Crystals of space group P4/mmm: calculated elastic constant C44 and bulk modulus

Below are the elastic constant C44 and bulk modulus for 14 crystals of space group P4/mmm. All values come from MEAM calculations that I ran in LAMMPS.

```json
[
  {"crystal": "Fe4Co3Ni", "C44 (GPa)": 144.91, "bulk modulus (GPa)": 205},
  {"crystal": "Fe9Co5Ni2", "C44 (GPa)": 143.08, "bulk modulus (GPa)": 203},
  {"crystal": "Fe3Co2Ni", "C44 (GPa)": 140.03, "bulk modulus (GPa)": 201},
  {"crystal": "Fe7Co4Ni3", "C44 (GPa)": 133.20, "bulk modulus (GPa)": 199},
  {"crystal": "Fe2CoNi", "C44 (GPa)": 127.70, "bulk modulus (GPa)": 196},
  {"crystal": "Mn3Fe13", "C44 (GPa)": 114.93, "bulk modulus (GPa)": 165},
  {"crystal": "MnCo3", "C44 (GPa)": 111.12, "bulk modulus (GPa)": 187},
  {"crystal": "CrFe2CoNi8", "C44 (GPa)": 106.88, "bulk modulus (GPa)": 187},
  {"crystal": "MnFe3Ni12", "C44 (GPa)": 105.02, "bulk modulus (GPa)": 183},
  {"crystal": "Mn2FeCo9", "C44 (GPa)": 98.82, "bulk modulus (GPa)": 197},
  {"crystal": "Mn2FeNi9", "C44 (GPa)": 98.14, "bulk modulus (GPa)": 179},
  {"crystal": "Fe3CoNi2", "C44 (GPa)": 85.36, "bulk modulus (GPa)": 190},
  {"crystal": "MnFe2Ni3", "C44 (GPa)": 75.93, "bulk modulus (GPa)": 173},
  {"crystal": "MnFe2Ni2", "C44 (GPa)": 70.83, "bulk modulus (GPa)": 168}
]
```

- Fe4Co3Ni has the highest bulk modulus in the table, at 205 GPa, and Mn3Fe13 the lowest bulk modulus, at 165 GPa.
- I see a tendency for the bulk modulus to follow the elastic constant C44: where the elastic constant C44 is higher, the bulk modulus is mostly higher too.
- I find that Mn3Fe13 and Fe3CoNi2 break the tendency. Mn3Fe13 has the higher elastic constant C44 (114.93 GPa to 85.36 GPa), while its bulk modulus, 165 GPa, is lower than that of Fe3CoNi2, 190 GPa.
- A further counterexample is MnCo3 compared with Mn2FeCo9. The elastic constant C44 of MnCo3 is higher (111.12 GPa vs. 98.82 GPa), while its bulk modulus of 187 GPa is lower than the 197 GPa I computed for Mn2FeCo9.
- Crystals that contain cobalt (9 of them) average 196 GPa in bulk modulus, while the remaining ones average 174 GPa.